Calculated lattice parameter a, minimum direct gap and density of crystals with the cubic perovskite structure that contain oxygen

The following table summarizes the lattice parameter a, minimum direct gap and density of 6 crystals with the cubic perovskite structure that contain oxygen, as calculated with GPAW at the revPBE level.

| crystal | a (Å) | minimum direct gap (eV) | density (g/cm³) |
|---|---|---|---|
| MgZrO3 | 4.115 | 1.2 | 3.897 |
| CaZrO3 | 4.151 | 3.7 | 4.164 |
| SrZrO3 | 4.189 | 3.7 | 5.125 |
| PbZrO3 | 4.201 | 2.5 | 7.760 |
| BaSnO3 | 4.203 | 0.8 | 6.800 |
| BaZrO3 | 4.249 | 3.4 | 5.987 |

- The lattice parameter a ranges from 4.115 Å for MgZrO3 to 4.249 Å for BaZrO3.
- A tendency for the density to be higher in crystals whose lattice parameter a is larger can be seen in the table.
- Contrary to this tendency, BaZrO3 has a larger lattice parameter a than PbZrO3 (4.249 Å against 4.201 Å), while its density is lower (5.987 g/cm³ against 7.760 g/cm³).
- The lattice parameter a rises consistently along the series MgZrO3 4.115 Å, CaZrO3 4.151 Å, SrZrO3 4.189 Å, BaZrO3 4.249 Å, in which one element is exchanged for the one below it in the same group.